## Surface energy and work function of films with (100) faces

This table covers 8 films with (100) faces. Listed are surface energy and work function, calculated at the PBEsol level with SIESTA.

```json
[
  {"crystal": "SrPd2As2(100)", "crystal structure": "I4/mmm", "film": "4.4 Å", "surface energy (J/m²)": 0.904, "work function (eV)": 3.630},
  {"crystal": "BaAl4(100)", "crystal structure": "I4/mmm", "film": "13.6 Å", "surface energy (J/m²)": 0.951, "work function (eV)": 3.102},
  {"crystal": "YCuAsP(100)", "crystal structure": "P4/nmm", "film": "5.7 Å", "surface energy (J/m²)": 1.646, "work function (eV)": 4.236},
  {"crystal": "AlCuAg(100)", "crystal structure": "I4mm", "film": "6.3 Å", "surface energy (J/m²)": 1.725, "work function (eV)": 3.807},
  {"crystal": "TiPt(100)", "crystal structure": "Pmma", "film": "11.4 Å", "surface energy (J/m²)": 2.250, "work function (eV)": 3.706},
  {"crystal": "W2MoSi6(100)", "crystal structure": "C2/m", "film": "15.7 Å", "surface energy (J/m²)": 2.862, "work function (eV)": 4.471},
  {"crystal": "OsB2(100)", "crystal structure": "Pmmn", "film": "5.7 Å", "surface energy (J/m²)": 2.976, "work function (eV)": 5.134},
  {"crystal": "FeCoB2(100)", "crystal structure": "I-4m2", "film": "7.3 Å", "surface energy (J/m²)": 3.757, "work function (eV)": 4.838}
]
```

The largest work function in the table belongs to OsB2(100) at 5.134 eV, the smallest to BaAl4(100) at 3.102 eV. Work function generally follows surface energy: crystals whose surface energy is higher mostly have a larger work function. Compare TiPt(100) and YCuAsP(100): TiPt(100) has the higher surface energy (2.250 J/m², 1.646 J/m²), yet its work function of 3.706 eV is smaller than that of YCuAsP(100), 4.236 eV.